Mean nearest-neighbour distance, elastic constant C33 and bulk modulus of crystals of space group I-42m

The table lists the mean nearest-neighbour distance, elastic constant C33 and bulk modulus of 12 crystals of space group I-42m, calculated with PET-MAD-S 1.6 in UPET 0.3.1.

| crystal | mean nearest-neighbour distance (Å) | C33 (GPa) | bulk modulus (GPa) |
|---|---|---|---|
| Be2AlCuS4 | 2.169 | 135.75 | 88 |
| Li2CdSiS4 | 2.258 | 52.80 | 45 |
| BeAg2SnS4 | 2.276 | 103.34 | 61 |
| Cu2ZnSnS4 | 2.322 | 97.50 | 73 |
| Mg2GaAgS4 | 2.361 | 72.27 | 61 |
| BeAg2SnSe4 | 2.397 | 85.24 | 53 |
| HfZnCu2Se4 | 2.439 | 78.14 | 66 |
| ZrZnCu2Se4 | 2.443 | 76.32 | 66 |
| Al4GeSb2Se | 2.523 | 87.59 | 55 |
| Al4Bi2SbP | 2.536 | 82.04 | 53 |
| Na2SrPbS4 | 2.636 | 48.32 | 30 |
| Li2HgPbTe4 | 2.760 | 30.37 | 26 |

The bulk modulus ranges from 26 GPa for Li2HgPbTe4 to 88 GPa for Be2AlCuS4. The elastic constant C33 and the bulk modulus tend to rise together: a higher elastic constant C33 usually comes with a higher bulk modulus. Al4GeSb2Se and ZrZnCu2Se4 run counter to this tendency. The elastic constant C33 of Al4GeSb2Se (87.59 GPa) exceeds that of ZrZnCu2Se4 (76.32 GPa), whereas the bulk modulus of Al4GeSb2Se (55 GPa) is lower than that of ZrZnCu2Se4 (66 GPa). The 4 crystals that contain copper have a mean bulk modulus of 73 GPa, the others a mean of 48 GPa.